Calculated with MACE-MPA-0 in MACE 0.3.16, the distance to the site's neighbours and change in volume per atom of 13 zinc-doped crystals are collected in the table below.

| crystal | crystal structure | defect | mean distance to neighbours (Å) | change in volume (%) |
|---|---|---|---|---|
| ScAl | R-3m | Zn-doped, +4.5% biaxial strain in the (111) plane, cell of 32 atoms | 2.965 | -0.1 |
| Al5Co2 | P6_3/mmc | Zn-doped, cell of 28 atoms | 2.801 | 0.0 |
| Al5Mo | P6_322 | Zn-doped, cell of 36 atoms | 2.766 | -0.2 |
| InCuTe2 | I-42d | Zn-doped, cell of 32 atoms | 2.701 | -1.4 |
| Pt2MoSi3 | Pmc2_1 | Zn-doped, cell of 24 atoms | 2.628 | 0.6 |
| Co3Ir | P6_3/mmc | Zn-doped, cell of 24 atoms | 2.574 | -0.2 |
| Al5Ga3As8 | P3m1 | Zn-doped, cell of 48 atoms | 2.479 | 0.4 |
| Al3Ga4As7 | C2 | Zn-doped, cell of 28 atoms | 2.474 | 0.6 |
| AlGa2As3 | Imm2 | Zn-doped, cell of 30 atoms | 2.470 | 0.5 |
| Sc3In2N5 | C2/m | Zn-doped, cell of 30 atoms | 2.310 | -1.0 |
| SnS | Pnma | Zn-doped, cell of 32 atoms | 2.288 | 0.0 |
| BP | zinc blende | Zn-doped, cell of 54 atoms | 2.191 | 1.9 |
| InAlN2 | P3m1 | Zn-doped, cell of 32 atoms | 2.042 | -2.1 |

With 1.9 %, Zn-doped BP has the largest change in volume per atom listed, while Zn-doped InAlN2 has the smallest at -2.1 %. There is no clear link between change in volume per atom and distance to the site's neighbours among these crystals. Averaged over the 3 crystals that contain indium, the change in volume per atom is -1.5 %. For the rest it is 0.3 %.